For 8 crystals of space group P-6m2 that contain germanium, the table gives the minimum optical phonon frequency and lattice parameter a as calculated in the unnamed plane-wave code at the r2SCAN level.

| crystal | min. optical phonon at Γ (cm⁻¹) | a (Å) |
|---|---|---|
| HfGeN2 | −304 | 3.1487 |
| W2SiGe | 148 | 3.1675 |
| Ge3Sn | 39 | 4.1642 |
| EuAlGe | 65 | 4.2596 |
| SiGe3 | 55 | 3.9510 |
| Ge3C | 57 | 3.6096 |
| VRuGe | 82 | 4.1644 |
| RbGe2AsBr2 | 45 | 4.0586 |

Knowing the lattice parameter a of a crystal in this table tells little about its minimum optical phonon frequency.

Read a negative phonon frequency in this table as an imaginary one. An imaginary frequency means that this form of the structure is not stable.